We look at 11 crystals of space group P4/mmm in this table. The density and mean nearest-neighbour distance were calculated with MEAM, using LAMMPS 22 Jul 2025. The column for mean atomic mass needs no calculation. The formula gives it directly.

```
crystal,mean atomic mass (u),density (g/cm³),mean nearest-neighbour distance (Å)
TiAlN2,25.72,4.64,2.08
AlNi,42.84,5.97,2.49
Al2CoNi,42.90,6.02,2.48
FeNi,57.27,8.26,2.49
MnFeNi6,57.87,8.53,2.51
FeCo3,58.16,8.54,2.49
NiCu,61.12,8.94,2.52
Ni3Pd,70.62,9.74,2.53
Cu3Pd,74.26,10.25,2.55
CoPd,82.68,10.63,2.63
CoPt,127.01,15.62,2.66
```

In most cases a higher density goes with a larger mean nearest-neighbour distance. The tendency does not always hold. For Al2CoNi the density is 6.02 g/cm³, for AlNi it is 5.97 g/cm³. The mean nearest-neighbour distance of Al2CoNi is 2.48 Å, which is smaller than the 2.49 Å of AlNi.